### Lattice parameter a, minimum direct gap and density of crystals of space group R-3

Here we give the lattice parameter a, minimum direct gap and density of 9 crystals of space group R-3. The values come from revTPSS calculations in VASP. The mean atomic mass is not a calculated result. It follows from the formula.

```
crystal    mean atomic mass (u)   a (Å)  minimum direct gap (eV)  density (g/cm³)
Ba2TaBiO6                 76.06  6.1157                     2.56              7.9
LiTaO3                    47.18  5.2251                     4.53              7.0
Li2TaSbO6                 41.26  5.1821                     3.53              6.4
Li2TaAsO6                 36.57  5.0291                     3.33              6.2
Li2TaNbO6                 38.37  5.2040                     2.84              5.9
Li2TaVO6                  34.18  5.0556                     1.56              5.7
LiNbO3                    29.57  5.2455                     3.82              4.3
ScInB2S6                  37.38  6.0055                     1.79              3.2
YScB2S6                   34.78  6.0798                     2.17              2.8
```

The mean atomic mass does not follow the lattice parameter a in any clear way here. Split the table in two. The 6 crystals that contain lithium have a mean lattice parameter a of 5.1569 Å. The remaining ones average 6.0670 Å. Some of these crystals exist only on paper. Calculations like these do not show which ones can be made.